Below are calculated values of longitudinal speed of sound, elastic constant C12 and shear modulus for 18 crystals that contain silicon. All calculations used PET-OMAD-S in UPET.

| crystal | longitudinal speed of sound (km/s) | C12 (GPa) | shear modulus (GPa) |
|---|---|---|---|
| SiC7 (P3m1) | 14.9 | 161.2 | 326.00 |
| CoSi (P2_13) | 7.5 | 148.9 | 119.99 |
| Mg3ZnSi2O8 (R-3m) | 8.8 | 131.5 | 95.77 |
| LaOs2Si2 (I4/mmm) | 4.7 | 100.8 | 76.52 |
| Si2GeSnC2 (I-4m2) | 6.7 | 65.0 | 70.81 |
| Co2IrSi3 (P4/mmm) | 5.7 | 194.4 | 53.62 |
| LiAlSi (half-Heusler) | 8.2 | 37.1 | 50.93 |
| Si2Ge3C (P3m1) | 6.0 | 51.6 | 50.84 |
| Si7Ge3 (R3m) | 6.6 | 50.8 | 46.72 |
| CaSi2 (R-3m) | 7.1 | 40.7 | 44.36 |
| ScAuSi (half-Heusler) | 4.8 | 103.5 | 44.31 |
| Si7Sn (P-43m) | 6.7 | 60.1 | 41.31 |
| BaAlSiH (P3m1) | 5.0 | 33.3 | 36.76 |
| Ni4Si3Ge (R3) | 5.5 | 136.4 | 35.32 |
| CdSiAs2 (I-42d) | 4.6 | 52.0 | 31.24 |
| Si3Sn5 (P-43m) | 4.1 | 40.4 | 23.91 |
| ZnSiBiAs (R3m) | 3.6 | 41.4 | 22.89 |
| NaAlSi (P4/nmm) | 5.7 | 34.6 | 21.56 |

Most crystals with a higher longitudinal speed of sound also show a higher shear modulus. The tendency does not hold for Si7Sn and LaOs2Si2. Although Si7Sn has the higher longitudinal speed of sound, 6.7 km/s against 4.7 km/s, its shear modulus of 41.31 GPa is lower than the 76.52 GPa of LaOs2Si2. Another deviation occurs between CaSi2 and Co2IrSi3. The longitudinal speed of sound is higher for CaSi2 (7.1 km/s) than for Co2IrSi3 (5.7 km/s), whereas the shear modulus is lower for CaSi2 (44.36 GPa) than for Co2IrSi3 (53.62 GPa). For the 3 crystals that contain carbon, the mean shear modulus is 149.22 GPa, compared with 49.68 GPa for the others. Of all entries, SiC7 has the highest shear modulus (326.00 GPa). The lowest belongs to NaAlSi (21.56 GPa).